# Calculated in-plane Young's modulus and mean nearest-neighbour distance of sheets that contain antimony

Calculated values of in-plane Young's modulus and mean nearest-neighbour distance are given below for 6 sheets that contain antimony. All were obtained with PBE using GPAW.

| crystal | in-plane Young's modulus (N/m) | mean nearest-neighbour distance (Å) |
|---|---|---|
| ScSnSbSe4 | 83.33 | 2.81 |
| ScSbTeSe2 | 61.43 | 2.82 |
| GeSb2Te2Se2 | 79.33 | 2.87 |
| SnBiSbSe4 | 80.72 | 2.91 |
| BiSbTeSe2 | 55.22 | 2.92 |
| BiSbTe2S | 41.44 | 2.95 |

Of all entries, the mean nearest-neighbour distance is largest for BiSbTe2S (2.95 Å) and smallest for ScSnSbSe4 (2.81 Å). Crystals with a higher in-plane Young's modulus tend to have a smaller mean nearest-neighbour distance. Against this trend, the mean nearest-neighbour distance of SnBiSbSe4 (2.91 Å) is larger than that of ScSbTeSe2 (2.82 Å), even though the in-plane Young's modulus of SnBiSbSe4 (80.72 N/m) is higher than that of ScSbTeSe2 (61.43 N/m).